For 11 crystals that contain calcium, the band gap, formation energy, minimum optical phonon frequency and bulk modulus were calculated with LDA using SIESTA, and the results are collected in the table below.

| crystal | structure | band gap (eV) | formation energy (eV/atom) | min. optical phonon at Γ (cm⁻¹) | bulk modulus (GPa) |
|---|---|---|---|---|---|
| CaAg2GeO4 | I-42m | 0.35 | −1.60 | 29.48 | 108.3 |
| CaCuSe2 | P4/mmm | 0.00 | −0.91 | −65.61 | 60.4 |
| CaSiGe | R3m | 0.00 | −0.52 | 157.86 | 64.5 |
| Ca2MgSbN | P4/mmm | 0.00 | −1.29 | 90.81 | 74.5 |
| NaCaP | P-62m | 1.24 | −0.89 | 140.80 | 50.2 |
| Ca2MgAsN | P4/mmm | 0.00 | −1.33 | 60.15 | 79.1 |
| Ca4SbPO | I4mm | 1.01 | −1.91 | 97.79 | 60.9 |
| Ca3SeC | Pm-3m | 0.00 | −0.72 | −33.12 | 53.1 |
| SrCaSbI | Pmmm | 0.00 | −1.49 | 41.74 | 36.2 |
| Ca3SnO | Pm-3m | 0.00 | −1.99 | 121.37 | 69.0 |
| Ca3SnS | Pm-3m | 0.00 | −1.33 | 52.05 | 47.2 |

There is no obvious connection between the bulk modulus and the formation energy of these crystals. For CaCuSe2, the bulk modulus is 60.4 GPa and the formation energy −0.91 eV/atom. For Ca4SbPO, the figures are 60.9 GPa and −1.91 eV/atom, so a similar bulk modulus comes with a clearly different formation energy. Of the crystals listed, CaSiGe has the highest formation energy (−0.52 eV/atom) and Ca3SnO the lowest (−1.99 eV/atom).

Should any phonon frequency in the table be negative, it is to be read as imaginary, and the structure is then not stable in this form.